The table lists change in volume per atom and maximum atomic spin moment for 14 point defects in crystals that contain iron, calculated with PBEsol in Quantum ESPRESSO 7.5.

<table>
<tr><th>crystal</th><th>crystal structure</th><th>defect</th><th>change in volume (%)</th><th>max. spin moment of an atom (μB)</th></tr>
<tr><td>Fe2Ni2B3</td><td>C2/c</td><td>16.7% P</td><td>4.800</td><td>1.336</td></tr>
<tr><td>FeCoNiPt</td><td>Pmmm</td><td>25% Cu</td><td>0.560</td><td>2.925</td></tr>
<tr><td>GaFe3</td><td>Cu3Au type</td><td>25% Zn</td><td>−0.287</td><td>2.380</td></tr>
<tr><td>FeN</td><td>I-4m2</td><td>12.5% Se, +2.4% biaxial strain in the (001) plane</td><td>7.609</td><td>0.870</td></tr>
<tr><td>Ti3Fe5</td><td>Im-3m</td><td>8.33% Co</td><td>−0.266</td><td>2.443</td></tr>
<tr><td>FeBO3</td><td>R-3c</td><td>12.5% Si</td><td>1.010</td><td>3.781</td></tr>
<tr><td>MnFe</td><td>CsCl type</td><td>6.25% Ni</td><td>0.004</td><td>1.873</td></tr>
<tr><td>Mn3Fe3Si2</td><td>P-6m2</td><td>16.7% Ga</td><td>1.395</td><td>1.514</td></tr>
<tr><td>FeNi3Pt2</td><td>P4/mmm</td><td>25% Ag</td><td>0.773</td><td>2.773</td></tr>
<tr><td>LiLa2FeO6</td><td>R-3</td><td>Mn-doped, cell of 40 atoms</td><td>0.163</td><td>2.189</td></tr>
<tr><td>FeCo2Ni</td><td>P4/mmm</td><td>25% Zn</td><td>0.693</td><td>2.592</td></tr>
<tr><td>FeCO3</td><td>R-3c</td><td>25% B</td><td>−0.338</td><td>3.533</td></tr>
<tr><td>CrFeB4</td><td>P-6m2</td><td>Mn-doped, cell of 24 atoms</td><td>0.211</td><td>0.064</td></tr>
<tr><td>Fe2Ni9Pt</td><td>P4/mmm</td><td>11.1% Cu</td><td>0.719</td><td>2.821</td></tr>
</table>

The change in volume per atom spans −0.338 % (FeCO3 with 25% B) to 7.609 % (FeN with 12.5% Se). No clear link between the change in volume per atom and the maximum atomic spin moment is visible here.